The density and volume per atom of crystals of space group Imm2 from calculation

For 17 crystals of space group Imm2, the density and volume per atom given below were calculated with PBE in VASP 6.6.1. The column of mean atomic mass is fixed by the composition and does not depend on the calculations.

<table>
<tr><th>crystal</th><th>mean atomic mass (u)</th><th>density (g/cm³)</th><th>volume per atom (Å³)</th></tr>
<tr><td>NaLi2N3O6</td><td>14.57</td><td>2.05</td><td>11.8</td></tr>
<tr><td>RbK3Te4Se</td><td>88.01</td><td>3.33</td><td>43.8</td></tr>
<tr><td>InAsTeS2</td><td>76.29</td><td>4.02</td><td>31.5</td></tr>
<tr><td>B3AsN2</td><td>22.56</td><td>4.51</td><td>8.3</td></tr>
<tr><td>Li4NbBi2SbO12</td><td>42.62</td><td>4.56</td><td>15.5</td></tr>
<tr><td>Si3Ge5Sn2</td><td>68.48</td><td>4.58</td><td>24.8</td></tr>
<tr><td>MoSi2C3</td><td>31.36</td><td>4.59</td><td>11.4</td></tr>
<tr><td>Ga3Sb2P</td><td>80.61</td><td>5.02</td><td>26.7</td></tr>
<tr><td>In3As2P</td><td>87.55</td><td>5.09</td><td>28.5</td></tr>
<tr><td>TaNbP2</td><td>83.95</td><td>8.73</td><td>16.0</td></tr>
<tr><td>TiAg3</td><td>92.87</td><td>8.76</td><td>17.6</td></tr>
<tr><td>ZrHfNb2MoN5</td><td>62.15</td><td>9.25</td><td>11.2</td></tr>
<tr><td>ZrHfNbN3</td><td>67.44</td><td>9.70</td><td>11.5</td></tr>
<tr><td>HfCrN2</td><td>64.62</td><td>10.14</td><td>10.6</td></tr>
<tr><td>Ta2NbCo12Mo</td><td>78.62</td><td>11.03</td><td>11.8</td></tr>
<tr><td>TaMoN2</td><td>76.23</td><td>11.97</td><td>10.6</td></tr>
<tr><td>MgHfFe2Pt2</td><td>117.44</td><td>12.38</td><td>15.8</td></tr>
</table>

RbK3Te4Se has the largest volume per atom in the table, at 43.8 Å³, and B3AsN2 the smallest, at 8.3 Å³. Crystals with a higher mean atomic mass tend to have a larger volume per atom as well. The trend does not hold for MgHfFe2Pt2 relative to InAsTeS2. The mean atomic mass is higher for MgHfFe2Pt2 (117.44 u) than for InAsTeS2 (76.29 u), while the volume per atom is smaller for MgHfFe2Pt2 (15.8 Å³) than for InAsTeS2 (31.5 Å³). The same irregularity appears for HfCrN2 relative to NaLi2N3O6: a higher mean atomic mass of 64.62 u, compared with 14.57 u, goes with a smaller volume per atom of 10.6 Å³, compared with 11.8 Å³. With a mean atomic mass of 76.29 u, InAsTeS2 nearly matches TaMoN2 at 76.23 u, yet the volume per atom differs markedly, 31.5 Å³ against 10.6 Å³.